## Table of density of states near the Fermi level and work function for films that contain lutetium

Below are the density of states near the Fermi level and work function for 14 films that contain lutetium. All values were calculated with PBE using CP2K. Structures were not relaxed with the method used here but earlier, with PBEsol.

| crystal | crystal structure | film | DOS within 0.2 eV of the Fermi level (states/eV per atom) | work function (eV) |
|---|---|---|---|---|
| LuNi4As2(001) | P4_2/mnm | 9.3 Å | 0.787 | 4.19 |
| Lu3Hf2(0001) | – | 13 Å, Hf at the surface | 2.054 | 4.17 |
| LuNi2B2C(100) | I4/mmm | 6.9 Å | 0.499 | 4.17 |
| LuNi4P2(001) | P4_2/mnm | 5.3 Å | 0.955 | 4.11 |
| Lu2BiP(11-20) | R-3m | 8.0 Å | 0.289 | 3.91 |
| LuYMgAl(110) | F-43m | 5.1 Å | 1.410 | 3.72 |
| LuScPt3Si2(010) | – | 9 Å, Lu at the surface | 0.468 | 3.36 |
| LuZrS2(001) | – | 11 Å, Zr at the surface | 0.527 | 3.21 |
| LuSe(110) | rock salt | 7.8 Å | 0.509 | 3.08 |
| LuZrHf2(11-20) | P-6m2 | 8.1 Å | 1.120 | 3.05 |
| LuMg(11-20) | WC type | 8.2 Å | 1.459 | 3.03 |
| LuY(10-10) | R-3m | 6.0 Å | 2.363 | 2.86 |
| LuYS2(001) | – | 11 Å, Y at the surface | 0.467 | 2.46 |
| LuS(001) | rock salt | 13.3 Å | 0.372 | 2.32 |

For these crystals, the density of states near the Fermi level does not follow the work function in any clear way. The 3 crystals that contain sulfur have a mean density of states near the Fermi level of 0.455 states/eV per atom. For the others, the mean is 1.083 states/eV per atom.

Take LuSe(110) (work function 3.08 eV, density of states near the Fermi level 0.509 states/eV per atom) and LuMg(11-20) (work function 3.03 eV, density of states near the Fermi level 1.459 states/eV per atom): nearly the same work function, but clearly different density of states near the Fermi level. Of all the crystals listed, LuY(10-10) has the highest density of states near the Fermi level (2.363 states/eV per atom) and Lu2BiP(11-20) the lowest (0.289 states/eV per atom).